Results for crystals of four elements: band gap and formation energy

Below are the band gap and formation energy of 10 crystals of four elements. They were calculated, not measured. The method was LDA, and the program was GPAW.

```
crystal     structure  band gap (eV)  formation energy (eV/atom)
LuYAl2O6        I-42m          3.708                       −3.64
LuHf2NbO8        Cmm2          2.741                       −3.62
K2WGeF12         Cmmm          1.797                       −2.89
ZrSnPb2O6        Pmm2          2.239                       −2.26
Ba2LaSbS6       Fm-3m          0.231                       −1.45
PdPt3Si3Ge         Pm          0.000                       −0.65
Al4Ni2AgRh     P4/mmm          0.000                       −0.58
CdFeSb2S2          Pm          0.000                       −0.28
LiCdNi4Au2       Pmmm          0.000                        0.10
WMoC2S2            Cm          0.000                        0.29
```

The 3 crystals that contain oxygen have a mean band gap of 2.896 eV. The others have a mean of 0.290 eV. The band gap and the formation energy tend to move in opposite directions. This holds for most entries. An exception appears with ZrSnPb2O6 and K2WGeF12. With 2.239 eV, ZrSnPb2O6 has the larger band gap, while K2WGeF12 has 1.797 eV. The formation energy of ZrSnPb2O6, −2.26 eV/atom, is higher than the −2.89 eV/atom of K2WGeF12.